# Results for chlorine-doped crystals: substitution energy and change in volume per atom

Each row of the table is one of 9 chlorine-doped crystals. The columns give the substitution energy and change in volume per atom. All entries were obtained with PBE in Quantum ESPRESSO 7.5.

| crystal | crystal structure | defect | substitution energy (eV) | change in volume (%) |
|---|---|---|---|---|
| KAuF4 | I4/mcm | Cl-doped, cell of 24 atoms | 1.43 | 4.633 |
| Ti4C3N | R-3m | Cl-doped, cell of 32 atoms | 3.31 | 3.768 |
| TaNb2CN2 | P3m1 | Cl-doped, cell of 24 atoms | 1.10 | 2.959 |
| TaVC | P3m1 | Cl-doped, cell of 27 atoms | 3.20 | 2.636 |
| LaRu3B2 | P6/mmm | Cl-doped, cell of 36 atoms | 2.20 | 1.997 |
| YB2 | P6/mmm | Cl-doped, −1% biaxial strain in the (0001) plane, cell of 24 atoms | 1.09 | 1.906 |
| SnS2 | Fd-3m | Cl-doped, cell of 24 atoms | −0.50 | 1.091 |
| Li2Se | antifluorite | Cl-doped, cell of 48 atoms | 1.30 | 0.206 |
| LiScS2 | R-3m | Cl-doped, cell of 28 atoms | 0.09 | −0.171 |

The table shows a tendency. A larger change in volume per atom usually comes with a higher substitution energy. Compare Cl-doped KAuF4 with Cl-doped TaVC. Cl-doped KAuF4 has the larger change in volume per atom of the two, 4.633 % against 2.636 %. Its substitution energy is still lower, 1.43 eV against 3.20 eV. This pair is an exception. Split the table into the 3 crystals that contain carbon and the others. The mean change in volume per atom is 3.121 % in the first group. It is 1.610 % in the second. The defects are neutral. Their energies refer to atoms exchanged with the pure elements.